For 20 films with (001) faces, we collect here the minimum direct gap and ionisation energy as calculated with PBE using Quantum ESPRESSO 7.5. The crystal structures had been relaxed beforehand with PBEsol.

```
crystal,crystal structure,film,minimum direct gap (eV),ionisation energy (eV)
LiCl(001),rock salt,10.2 Å,5.97,7.1
TaNO(001),P2_1/c,10.2 Å,1.87,6.9
NaCl(001),rock salt,5.6 Å,5.11,6.8
NaClO3(001),P2_1/m,18.7 Å,5.08,6.7
LiAlO2(001),P4_12_12,4.7 Å,3.54,6.1
Ta2ZnO6(001),C2,17.5 Å,3.93,6.0
ZrHfO4(001),–,"7 Å, O at the surface",3.77,5.8
CsCl(001),rock salt,6.9 Å,4.71,5.8
MgO(001),rock salt,8.4 Å,3.63,5.2
Si(001),diamond,"8.2 Å, H-capped",1.49,5.2
CdS(001),rock salt,10.8 Å,1.65,5.1
Ge(001),diamond,"5.7 Å, H-capped",1.84,5.1
In3Tl2I5(001),–,"12 Å, Tl at the surface",1.62,5.0
MgZnO2(001),–,"8 Å, Zn at the surface",2.64,4.9
PdTe2(001),Pa-3,6.6 Å,0.42,4.8
OsSe2(001),Pa-3,11.9 Å,0.15,4.8
ZrO2(001),rutile,4.8 Å,2.56,4.7
CaO(001),rock salt,14.3 Å,2.95,4.1
LuN(001),rock salt,7.0 Å,0.37,3.2
LiMgN(001),Pnma,12.5 Å,0.61,2.8
```

Looking down the table, the crystals with a larger minimum direct gap mostly show a higher ionisation energy as well. CaO(001) does not fit this tendency: its minimum direct gap is larger than that of Si(001) (2.95 eV against 1.49 eV), yet its ionisation energy is lower (4.1 eV against 5.2 eV). A close match in minimum direct gap does not guarantee a similar ionisation energy. For TaNO(001) and Ge(001), the minimum direct gap is 1.87 eV and 1.84 eV, while the ionisation energy is 6.9 eV and 5.1 eV.